Films with (10-10) faces: minimum direct gap, ionisation energy, surface energy and mean nearest-neighbour distance

The 17 films with (10-10) faces in the table below were treated with PBE in GPAW, and their calculated minimum direct gap, ionisation energy, surface energy and mean nearest-neighbour distance are listed.

\begin{tabular}{lrrrrrr}
\hline
crystal & crystal structure & film & minimum direct gap (eV) & ionisation energy (eV) & surface energy (J/m²) & mean nearest-neighbour distance (Å) \\
\hline
ZnS(10-10) & wurtzite & 6.7 Å & 2.34 & 6.02 & 0.368 & 2.27 \\
InP(10-10) & wurtzite & 10.9 Å & 0.97 & 5.17 & 0.516 & 2.53 \\
CdSe(10-10) & wurtzite & 15.2 Å & 1.00 & 5.70 & 0.245 & 2.64 \\
AlP(10-10) & wurtzite & 13.5 Å & 1.94 & 5.68 & 0.788 & 2.35 \\
CuI(10-10) & wurtzite & 3.7 Å & 1.72 & 4.66 & 0.066 & 2.55 \\
AlAs(10-10) & wurtzite & 7.0 Å & 1.70 & 5.39 & 0.609 & 2.43 \\
GaInS3(10-10) & R32 & 5.6 Å & 1.94 & 6.37 & 0.028 & 2.32 \\
AlN(10-10) & P6\_3/mmc & 11.5 Å & 1.76 & 4.66 & 1.839 & 1.90 \\
ZnO(10-10) & wurtzite & 11.4 Å & 0.91 & 5.81 & 0.860 & 1.94 \\
MgTe(10-10) & wurtzite & 16.0 Å & 2.41 & 5.82 & 0.289 & 2.77 \\
GaAs(10-10) & wurtzite & 10.6 Å & 0.87 & 4.93 & 0.479 & 2.46 \\
ZrSiC2(10-10) & P6\_3mc & 5.9 Å & 0.88 & 4.44 & 1.365 & 1.95 \\
CdTe(10-10) & wurtzite & 16.2 Å & 1.06 & 5.31 & 0.182 & 2.82 \\
LiI(10-10) & wurtzite & 15.8 Å & 4.37 & 6.57 & 0.111 & 2.74 \\
CdS(10-10) & P6\_3mc & 10.9 Å & 1.17 & 5.77 & 0.407 & 2.49 \\
Hg2SeS(10-10) & P6\_3mc & 7.5 Å & 0.44 & 5.48 & 0.169 & 2.54 \\
Sc2AlN3(10-10) & P-3m1 & 5.4 Å & 1.85 & 4.93 & 2.436 & 1.95 \\
\hline
\end{tabular}

Broadly speaking, the surface energy and the mean nearest-neighbour distance move in opposite directions: where the former is higher, the latter is usually smaller. MgTe(10-10) and GaInS3(10-10) depart from this pattern: with 0.289 J/m² against 0.028 J/m², MgTe(10-10) has the higher surface energy, yet its mean nearest-neighbour distance of 2.77 Å is larger than the 2.32 Å found for GaInS3(10-10).

The same holds for InP(10-10) relative to ZnS(10-10). Although the surface energy of InP(10-10) (0.516 J/m²) is higher than that of ZnS(10-10) (0.368 J/m²), the mean nearest-neighbour distance of InP(10-10) (2.53 Å) is larger than that of ZnS(10-10) (2.27 Å). Crystals that contain aluminium, of which there are 4, show a mean surface energy of 1.418 J/m², against 0.391 J/m² for the rest of the table. Values of the surface energy range from 0.028 J/m² for GaInS3(10-10) to 2.436 J/m² for Sc2AlN3(10-10).